This table gathers the formation energy and mean nearest-neighbour distance of 14 crystals that contain tungsten, all computed at the PBEsol level with VASP.

```
crystal     structure  formation energy (eV/atom)  mean nearest-neighbour distance (Å)
Zr2Nb2ReW        C2/m                       −0.18                                2.824
ZrWSi            Ima2                       −0.47                                2.611
TaWMoP3          Amm2                       −0.75                                2.460
W3P2N           P-62c                       −0.17                                2.360
Zr2Hf3W3C4       P3m1                       −0.27                                2.338
Ta2WN3          P-6m2                       −0.99                                2.200
BaSrWMoO6        P4mm                       −2.51                                2.145
ReW2S6O3         Cmmm                       −0.65                                2.106
Ta3WO8           P2/m                       −2.48                                1.999
WPb2O5           C2/m                       −1.74                                1.986
Ir2RuWO8         Cmm2                       −1.24                                1.952
Ti2VWO8          Pmmm                       −2.66                                1.942
V3WO8            P2/m                       −2.37                                1.907
HfWO5              Cm                       −2.70                                1.891
```

Crystals with a higher formation energy tend, on the whole, to have a larger mean nearest-neighbour distance as well. One departure from the rule concerns Ir2RuWO8 and BaSrWMoO6. Although Ir2RuWO8 has the higher formation energy (−1.24 eV/atom, compared with −2.51 eV/atom), its mean nearest-neighbour distance of 1.952 Å is smaller than the 2.145 Å of BaSrWMoO6. The 8 crystals that contain oxygen have a mean formation energy of −2.04 eV/atom, the others one of −0.47 eV/atom. Among these crystals, W3P2N has the highest formation energy, at −0.17 eV/atom, and HfWO5 the lowest, at −2.70 eV/atom.